Density and mean nearest-neighbour distance for a set of crystals that contain nitrogen

We report the density and mean nearest-neighbour distance of 15 crystals that contain nitrogen. The values were obtained from MACE-MPA-0 calculations in MACE 0.3.16. The mean atomic mass follows from the formula alone and does not come from the calculations. Calculations of this kind do not show whether all of these crystals can be made. Some of them exist only on paper.

| crystal | density (g/cm³) | mean nearest-neighbour distance (Å) | mean atomic mass (u) |
|---|---|---|---|
| LuInN2 (P4/mmm) | 10.12 | 2.35 | 79.45 |
| Ta2CrCN2 (Imm2) | 12.45 | 2.07 | 75.65 |
| Ga7SbAs3N3 (R3m) | 5.55 | 2.18 | 62.61 |
| HfTi2N2O (I4mm) | 8.27 | 2.13 | 53.04 |
| Zr2Nb3C2N3 (I4mm) | 7.49 | 2.20 | 52.72 |
| YSc2In2N5 (C2/m) | 6.25 | 2.29 | 47.85 |
| YScGa4N6 (Cm) | 5.31 | 1.99 | 41.40 |
| Y2Sc3N5 (R-3m) | 4.95 | 2.32 | 38.27 |
| Al2GaInN4 (I-42m) | 5.08 | 1.96 | 36.82 |
| Ga3AlN4 (R-3m) | 6.47 | 2.10 | 36.52 |
| ScAl2InN4 (I-4) | 4.42 | 1.97 | 33.72 |
| Sc3AlGa2N6 (P3m1) | 4.14 | 1.99 | 32.11 |
| Mg2SiSnN4 (Aem2) | 4.13 | 1.88 | 31.43 |
| Mg6Zn2BN (P4/mmm) | 2.99 | 2.33 | 30.14 |
| B4AsN3 (Pmm2) | 4.30 | 1.67 | 20.02 |

A higher density generally goes with a higher mean atomic mass, although not in every case. A departure from this pattern appears for Ga3AlN4 and YScGa4N6. The density is higher for Ga3AlN4 (6.47 g/cm³) than for YScGa4N6 (5.31 g/cm³), yet the mean atomic mass is lower for Ga3AlN4 (36.52 u) than for YScGa4N6 (41.40 u). YScGa4N6 is less dense than Ga3AlN4 despite heavier atoms. Its volume per atom is 12.94 Å³, whereas that of Ga3AlN4 is 9.37 Å³. Density is the ratio of mean atomic mass to volume per atom. The larger volume of YScGa4N6 therefore explains its lower density. Of all crystals listed, Ta2CrCN2 has the highest density (12.45 g/cm³), while Mg6Zn2BN has the lowest density (2.99 g/cm³).